Densities of states near the Fermi level across crystals that contain nitrogen

For 9 crystals that contain nitrogen I calculated the densities of states near the Fermi level with LDA, using SIESTA 5.4.2, and collected the results in the table below. The crystal structures were relaxed beforehand with rev-vdW-DF2, not with the method used for these values. The mean atomic mass is listed for reference. It is fixed by the composition, not computed.

```
crystal	DOS within 0.2 eV of the Fermi level (states/eV per atom)	mean atomic mass (u)
ScB3N4 (Pmm2)	0.181	16.7
InB3P2N2 (P3m1)	0.190	29.7
AlBPN (P3m1)	0.205	20.7
B3SbN4 (Pmm2)	0.213	26.3
GaBPN (P3m1)	0.228	31.4
AlPN2 (Pmma)	0.252	21.5
Al3Sb2N (Immm)	0.285	56.4
In3Sb2N (Immm)	0.341	100.3
HgSiPN (P-6m2)	0.883	68.4
```

If you sort by density of states near the Fermi level, HgSiPN comes out on top with 0.883 states/eV per atom and ScB3N4 at the bottom with 0.181 states/eV per atom. There is a general tendency for the density of states near the Fermi level to be higher when the mean atomic mass is higher, but it is a tendency, not a strict rule.

For InB3P2N2 and AlPN2, the mean atomic mass is 29.7 u and 21.5 u, and the density of states near the Fermi level is 0.190 states/eV per atom and 0.252 states/eV per atom. Here the crystal with the higher mean atomic mass has the lower density of states near the Fermi level, against the tendency. The 5 crystals that contain boron have a mean density of states near the Fermi level of 0.203 states/eV per atom, and the rest have a mean of 0.440 states/eV per atom.